For 17 crystals of space group P-6m2, we calculated the bulk modulus and c-axis phonon-limited resistivity at 300 K with PBEsol, using the unnamed plane-wave code. The results are collected in the table below.

| crystal | bulk modulus (GPa) | c-axis phonon-limited resistivity at 300 K (μΩ cm) |
|---|---|---|
| VWN2 | 375.5 | 11 |
| Mo2BAs | 240.4 | 17 |
| TaVN2 | 351.1 | 23 |
| W2SiGe | 223.8 | 9 |
| Nb5MoN6 | 345.9 | 81 |
| Ta2W3C5 | 364.9 | 103 |
| Mo2AsN | 265.4 | 19 |
| BaAlGa | 39.8 | 236 |
| Ti4AlInC2 | 142.8 | 47 |
| Al3Ru3W2 | 232.4 | 31 |
| TiGa2Ag | 113.5 | 72 |
| Nb2VCN2 | 317.4 | 73 |
| NbCo6W | 289.3 | 11 |
| W3Mo2C5 | 394.0 | 12 |
| InAg2Au | 104.1 | 6 |
| HfTiN2 | 279.3 | 11 |
| Cu2SnSb | 94.0 | 11 |

Comparing the bulk modulus with the c-axis phonon-limited resistivity at 300 K, no clear trend emerges across these crystals. Splitting the table, we find a mean c-axis phonon-limited resistivity at 300 K of 105 μΩ cm for the 3 crystals that contain aluminium and of 33 μΩ cm for all others. The c-axis phonon-limited resistivity at 300 K ranges from 6 μΩ cm for InAg2Au to 236 μΩ cm for BaAlGa.